What follows are the calculated distance to the site's neighbours and change in volume per atom of 17 point defects in crystals that contain lithium. The method was PBEsol, and the program was VASP.

| crystal | crystal structure | defect | mean distance to neighbours (Å) | change in volume (%) |
|---|---|---|---|---|
| Li2Te | antifluorite | 25% As | 2.631 | -5.4 |
| Li6Tl5Cd | P3m1 | 4.17% Al | 2.939 | 0.4 |
| Li4H8Br3ClO4 | Pm | 12.5% Ni | 2.029 | -0.2 |
| Li2GePbS4 | I-42m | Al-doped, cell of 32 atoms | 2.245 | -0.3 |
| LiTaO3 | R3c | Sb-doped, cell of 70 atoms | 2.251 | 2.9 |
| LiSbTe2 | P-42_1m | Se-doped, cell of 32 atoms | 2.782 | -1.3 |
| LiZn | Fd-3m | Pb-doped, cell of 32 atoms | 2.779 | 3.2 |
| LiH | rock salt | Na-doped, cell of 54 atoms | 2.145 | 2.9 |
| NaLiCrO4 | Cmcm | Ta-doped, cell of 28 atoms | 1.856 | 3.1 |
| LiAl2Pd | Heusler | 25% Ni | 2.530 | -2.6 |
| Li2BiAsO6 | R3 | Sn-doped, cell of 40 atoms | 2.082 | 2.9 |
| LiIn2AgTe4 | I-4 | Na-doped, cell of 32 atoms | 2.939 | 2.0 |
| LiZnSb | half-Heusler | S-doped, cell of 24 atoms | 2.617 | -1.2 |
| SrLiSn | P6_3/mmc | 25% In | 2.935 | 1.5 |
| Li2Ta2PbO7 | I4/mmm | Zn-doped, cell of 24 atoms | 2.009 | 0.6 |
| BaSrLi2H6 | P4/mmm | 16.7% O | 1.861 | 1.3 |
| LiAgCl2 | R-3m | Mg-doped, cell of 28 atoms | 2.488 | 1.4 |

At the top of the change in volume per atom scale sits Pb-doped LiZn, with 3.2 %. At the bottom sits Li2Te with 25% As, with -5.4 %. There is no clear link between the distance to the site's neighbours and the change in volume per atom in these crystals. Se-doped LiSbTe2 and Pb-doped LiZn have nearly the same distance to the site's neighbours, 2.782 Å and 2.779 Å. Their change in volume per atom differs clearly, -1.3 % against 3.2 %.